### Calculated minimum direct gap and formation energy for crystals of space group Pmna

Below are minimum direct gap and formation energy of 8 crystals of space group Pmna. They come from PBE calculations run in GPAW 26.7.0. No calculation was needed for the mean atomic mass. The formula gives it.

| crystal | mean atomic mass (u) | minimum direct gap (eV) | formation energy (eV/atom) |
|---|---|---|---|
| HgPdO2 | 84.75 | 0.154 | −0.3521 |
| SiGe | 50.36 | 0.590 | 0.0207 |
| CdPdO2 | 62.71 | 0.949 | −0.6961 |
| ZnPdO2 | 50.95 | 1.164 | −0.8493 |
| MgPdO2 | 40.68 | 1.177 | −1.4550 |
| Sr2ZrTiO6 | 41.03 | 2.109 | −3.1887 |
| Sr2ZrSnO6 | 48.12 | 2.569 | −2.7580 |
| Sr2ZrHfO6 | 54.09 | 3.672 | −3.3124 |

The largest minimum direct gap belongs to Sr2ZrHfO6. The smallest belongs to HgPdO2. The minimum direct gap and the formation energy tend to move in opposite directions. One exception involves SiGe and HgPdO2. Of the two, SiGe has the larger minimum direct gap, 0.590 eV to 0.154 eV. Its formation energy, at 0.0207 eV/atom, is higher than the −0.3521 eV/atom of HgPdO2. Whether all of these crystals can be made is not shown by the calculations. Some exist only on paper.